Below are calculated ionisation energy and maximum atomic spin moment for 14 films that contain oxygen. Method: PBE, program: SIESTA 5.4.2.

```
crystal             crystal structure                     film  ionisation energy (eV)  max. spin moment of an atom (μB)
MgZn3CdCuO6(10-10)                  –  10 Å, Cu at the surface                    5.69                             0.512
Cu2P2O7(110)                     C2/m                    5.2 Å                    6.83                             0.551
TiVO4(100)                     Pmn2_1                    7.3 Å                    3.96                             0.733
Zr3VO8(001)                      Immm                    6.8 Å                    4.59                             0.916
V2Sn3O10(001)                       –    8 Å, V at the surface                    5.04                             0.968
TiTaO4(010)                      Cmmm                    3.4 Å                    5.31                             1.011
TiAlO3(11-20)                     R-3                    9.9 Å                    3.68                             1.119
Sr2NiMoO6(100)                   I4/m                   11.1 Å                    4.71                             1.514
NiAs2O6(11-20)                  P-31m                    4.9 Å                    6.82                             1.567
VCrO4(110)                     I4_1md                    6.8 Å                    6.19                             2.553
CrO2(001)                           –    7 Å, O at the surface                    6.28                             2.714
VMnO4(001)                     P2_1/c                    4.9 Å                    6.35                             3.593
NaFeO2(11-20)                    R-3m                    9.2 Å                    3.27                             3.996
LiMnAsO4(100)                     I-4                    5.0 Å                    4.93                             4.532
```

Within this table, knowing the maximum atomic spin moment doesn't help much in guessing the ionisation energy. Of all the crystals here, MgZn3CdCuO6(10-10) has the smallest maximum atomic spin moment, 0.512 μB, and LiMnAsO4(100) the largest, 4.532 μB.